The table lists ionisation energy, electron affinity and band gap for 8 films with (110) faces that contain germanium. All values were calculated with PBE0@PBE in GPAW. These calculations start from structures relaxed with PBEsol.

```json
[
  {"crystal": "SiGeO4(110)", "crystal structure": "C222_1", "film": "5.0 Å", "ionisation energy (eV)": 10.21, "electron affinity (eV)": 3.2, "band gap (eV)": 7.04},
  {"crystal": "In2Ge2O7(110)", "crystal structure": "C2/m", "film": "15.7 Å", "ionisation energy (eV)": 9.17, "electron affinity (eV)": 5.1, "band gap (eV)": 4.12},
  {"crystal": "Mg2ZnGeO4(110)", "crystal structure": "–", "film": "8 Å, Ge at the surface", "ionisation energy (eV)": 5.46, "electron affinity (eV)": 1.8, "band gap (eV)": 3.68},
  {"crystal": "Si3Ge2(110)", "crystal structure": "C2/m", "film": "7.7 Å, H-capped", "ionisation energy (eV)": 5.56, "electron affinity (eV)": 2.8, "band gap (eV)": 2.80},
  {"crystal": "ZnGeP2(110)", "crystal structure": "I-42d", "film": "3.8 Å", "ionisation energy (eV)": 6.52, "electron affinity (eV)": 3.8, "band gap (eV)": 2.73},
  {"crystal": "Si2Ge(110)", "crystal structure": "C2/m", "film": "11.1 Å, H-capped", "ionisation energy (eV)": 5.46, "electron affinity (eV)": 3.0, "band gap (eV)": 2.43},
  {"crystal": "SiGe(110)", "crystal structure": "zinc blende", "film": "11.7 Å, H-capped", "ionisation energy (eV)": 5.12, "electron affinity (eV)": 2.9, "band gap (eV)": 2.20},
  {"crystal": "Ge2SnPb3Te6(110)", "crystal structure": "–", "film": "10 Å, Ge at the surface", "ionisation energy (eV)": 5.03, "electron affinity (eV)": 3.7, "band gap (eV)": 1.34}
]
```

In most pairs of crystals, the one with the higher ionisation energy also has the larger band gap. The tendency fails for ZnGeP2(110) and Mg2ZnGeO4(110). The ionisation energy is 6.52 eV for ZnGeP2(110) and 5.46 eV for Mg2ZnGeO4(110). The band gap is 2.73 eV for ZnGeP2(110) and 3.68 eV for Mg2ZnGeO4(110), so that of ZnGeP2(110) is smaller. The band gap is largest for SiGeO4(110) (7.04 eV). It is smallest for Ge2SnPb3Te6(110) (1.34 eV).